We used CP2K with PBE to calculate the electron affinity, ionisation energy and band gap of 11 films with (11-20) faces, and the table summarizes what came out. Each structure was first relaxed with PBEsol, and these calculations started from the result.

| crystal | crystal structure | film | electron affinity (eV) | ionisation energy (eV) | band gap (eV) |
|---|---|---|---|---|---|
| ScInN2(11-20) | P3m1 | 3.5 Å | 2.895 | 4.47 | 1.57 |
| InBAs2(11-20) | P3m1 | 7.5 Å | 4.092 | 4.55 | 0.46 |
| LiCrPBr(11-20) | P3m1 | 7.0 Å | 4.334 | 4.67 | 0.34 |
| Ge2TeSe(11-20) | R3m | 10.1 Å | 4.296 | 4.87 | 0.58 |
| Sc2TeSeO(11-20) | R3m | 5.5 Å | 3.667 | 5.03 | 1.36 |
| Al3InN4(11-20) | P3m1 | 6.4 Å | 3.934 | 5.52 | 1.58 |
| Al2Ga3P4N(11-20) | R3m | 7.5 Å | 4.112 | 5.63 | 1.52 |
| Cd5Se2S3(11-20) | R3m | 8.4 Å | 4.248 | 5.88 | 1.63 |
| GaAgO2(11-20) | P3m1 | 4.7 Å | 4.987 | 6.14 | 1.15 |
| LiAlS2(11-20) | P3m1 | 7.5 Å | 3.551 | 6.30 | 2.75 |
| BN(11-20) | wurtzite | 5.1 Å | 2.633 | 6.57 | 3.93 |

At one end of the range sits BN(11-20), whose ionisation energy is 6.57 eV, and at the other end sits ScInN2(11-20), with 4.47 eV. On the whole, crystals with a larger band gap also tend to have a higher ionisation energy, although the trend is not without exceptions. A counterexample is ScInN2(11-20), whose band gap (1.57 eV) is larger than that of Ge2TeSe(11-20) (0.58 eV) but whose ionisation energy (4.47 eV) is lower than the value for Ge2TeSe(11-20) (4.87 eV). Averaged over the 3 crystals that contain indium, the ionisation energy is 4.85 eV, whereas the remaining crystals average 5.64 eV. ScInN2(11-20) and Al3InN4(11-20) have nearly the same band gap (1.57 eV and 1.58 eV), yet their ionisation energy differs clearly, 4.47 eV against 5.52 eV.